For 14 crystals that contain mercury I ran PBE+U calculations in VASP to get the formation energy and net spin moment per atom. The values are in the table. The mean atomic mass is fixed by the formula, so it is not part of the calculated results.

\begin{tabular}{lrrr}
\hline
crystal & formation energy (eV/atom) & mean atomic mass (u) & net moment per atom (μB) \\
\hline
Ni2Hg2OF6 (Fd-3m) & -1.91 & 59.0 & 0.0 \\
Gd8CoHg3 (P6\_3mc) & -0.28 & 159.9 & 4.9 \\
EuHgO2 (P6\_322) & -1.92 & 96.1 & 1.7 \\
EuAgHg (Pnma) & -0.40 & 153.5 & 2.4 \\
MnCuHgO4 (Cmcm) & -0.96 & 54.7 & 0.3 \\
Mn3Fe4HgO12 (C2/m) & -1.60 & 39.0 & 0.2 \\
FeHgO2 (Fddd) & -0.93 & 72.1 & 0.0 \\
LiNiHgF6 (P-31c) & -2.15 & 42.2 & 0.0 \\
YV3HgO8 (Cmc2\_1) & -2.48 & 43.9 & 0.0 \\
NiHg2F4 (Imma) & -1.66 & 76.6 & 0.3 \\
KNiHg3F9 (P-6c2) & -1.98 & 62.2 & 0.1 \\
MnCoHgF6 (P4\_2nm) & -2.33 & 47.6 & 0.9 \\
MnHg3OF6 (P6\_3mc) & -1.81 & 71.5 & 0.5 \\
Ba3Eu2Hg5Sn (P-6m2) & -0.42 & 167.1 & 1.4 \\
\hline
\end{tabular}

Where the mean atomic mass is higher, the formation energy is usually higher too. The rule is not strict. I note EuHgO2 as an exception. Against MnCuHgO4, it has the higher mean atomic mass (96.1 u against 54.7 u), while its formation energy is lower (-1.92 eV/atom against -0.96 eV/atom).

Averaged over the 6 crystals that contain fluorine, the formation energy is -1.97 eV/atom. For the rest it is -1.12 eV/atom. I get the lowest formation energy for YV3HgO8 (-2.48 eV/atom) and the highest formation energy for Gd8CoHg3 (-0.28 eV/atom).